For 13 crystals of two elements we calculated the density and volume per atom with PBE in the unnamed plane-wave code, and the results are gathered in the table below. Unlike the other columns, the mean atomic mass comes straight from the formula rather than from the calculations.

\begin{tabular}{lrrrr}
\hline
crystal & structure & mean atomic mass (u) & density (g/cm³) & volume per atom (Å³) \\
\hline
CuPt2 & P6/mmm & 151 & 16.5 & 15.24 \\
Zr3S2 & I4/mmm & 68 & 5.8 & 19.46 \\
MoSi7 & C222 & 37 & 3.9 & 15.52 \\
ZnS4 & P2/m & 39 & 2.7 & 24.15 \\
HgTe & P4/mmm & 164 & 9.9 & 27.54 \\
NaTa & P4/mmm & 102 & 7.8 & 21.60 \\
K2Ta & cubic Laves & 86 & 4.6 & 31.32 \\
PbC & Cmmm & 110 & 10.4 & 17.44 \\
AsTe2 & Pmmm & 110 & 5.9 & 30.93 \\
Hf3O2 & R-3m & 113 & 13.3 & 14.18 \\
Na4Au & I422 & 58 & 3.0 & 31.47 \\
AlC & CsCl type & 19 & 3.3 & 9.80 \\
Hf3C & P6\_3/mmc & 137 & 13.3 & 17.15 \\
\hline
\end{tabular}

There is a general tendency for the mean atomic mass to be higher in crystals whose density is higher, with some exceptions. The tendency does not hold for Hf3O2 and HgTe. Although the density of Hf3O2 is higher (13.3 g/cm³ against 9.9 g/cm³), its mean atomic mass is lower than that of HgTe (113 u against 164 u). Because density is the mean atomic mass over the volume per atom, the roomier packing of HgTe (27.54 Å³ per atom, against 14.18 Å³ for Hf3O2) accounts for its lower density, even though its atoms are heavier. MoSi7 and Na4Au also go against the tendency. The density of MoSi7 is higher at 3.9 g/cm³, compared with 3.0 g/cm³ for Na4Au, but its mean atomic mass is lower, 37 u against 58 u. The comparison between Na4Au and MoSi7 shows that heavier atoms do not guarantee a higher density. In Na4Au the volume per atom is 31.47 Å³ against 15.52 Å³, which is enough to make it the less dense crystal, as density is mean atomic mass over volume per atom. Of all the crystals in the table, CuPt2 has the highest density at 16.5 g/cm³, while ZnS4 has the lowest at 2.7 g/cm³.